### Calculated density of states near the Fermi level, change in volume per atom and distance to the site's neighbours of point defects in crystals that contain aluminium

Using PBEsol as implemented in the unnamed code, the density of states near the Fermi level, change in volume per atom and distance to the site's neighbours of 7 point defects in crystals that contain aluminium were calculated. The results are shown below.

```
crystal,crystal structure,defect,DOS within 0.4 eV of the Fermi level (states/eV per atom),change in volume (%),mean distance to neighbours (Å)
Ti3AlC,Pm-3m,"In-doped, cell of 35 atoms",0.671,0.6,2.977
AlNi,CsCl type,3.12% Hf,0.437,1.1,2.549
Ti2AlC,P6_3/mmc,"Nb-doped, cell of 32 atoms",0.390,0.4,2.131
Al2Cu,I4/mcm,6.25% Li,0.346,-0.1,2.915
Al7Ni,I4/mmm,14.3% Ga,0.349,0.5,2.843
NbAl2Ni,I-4m2,11.1% Ta,0.800,0.0,2.718
NbAlCo2,Heusler,"Fe-doped, cell of 32 atoms",0.528,-0.1,2.546
```

Among these crystals, NbAl2Ni with 11.1% Ta has the highest density of states near the Fermi level, at 0.800 states/eV per atom, and Al2Cu with 6.25% Li the lowest, at 0.346 states/eV per atom. For the crystals listed, the density of states near the Fermi level and the change in volume per atom appear to be unrelated in any clear way. Al2Cu with 6.25% Li and Al7Ni with 14.3% Ga have nearly the same density of states near the Fermi level, 0.346 states/eV per atom and 0.349 states/eV per atom, but clearly different changes in volume per atom, -0.1 % and 0.5 %.